Below are the effective hole mass and effective electron mass of 7 crystals of four elements. The values come from r2SCAN+D3(BJ)-ATM calculations done in the unnamed code, not from measurement. The relaxation of the structures was carried out with r2SCAN, before the calculations reported here. Unlike the other columns, the mean atomic mass is simply worked out from the formula.

| crystal | hole mass (mₑ) | electron mass (mₑ) | mean atomic mass (u) |
|---|---|---|---|
| Ga6Sb4AsP (Cm) | 0.08 | 0.04 | 84 |
| GaCd2AgSe4 (I-42m) | 0.28 | 0.10 | 90 |
| ZrHf2SnO8 (R3m) | 0.91 | 1.52 | 58 |
| LaLuNb2S8 (I-4) | 0.96 | 1.35 | 63 |
| Mg2SiGeN4 (P2_1) | 1.61 | 0.32 | 26 |
| Sc2AlInO6 (R3) | 1.67 | 0.51 | 33 |
| Sc2TaNbO8 (I-4) | 1.81 | 2.36 | 41 |

Of all entries, Sc2TaNbO8 has the largest effective hole mass (1.81 mₑ), while Ga6Sb4AsP has the smallest (0.08 mₑ). As a rule, the mean atomic mass tends to be lower where the effective hole mass is larger. Against the tendency, the mean atomic mass of Sc2TaNbO8 is higher than that of Mg2SiGeN4 (41 u against 26 u), even though Sc2TaNbO8 has the larger effective hole mass (1.81 mₑ against 1.61 mₑ). The 3 crystals that contain oxygen have a mean effective hole mass of 1.46 mₑ, the others one of 0.73 mₑ.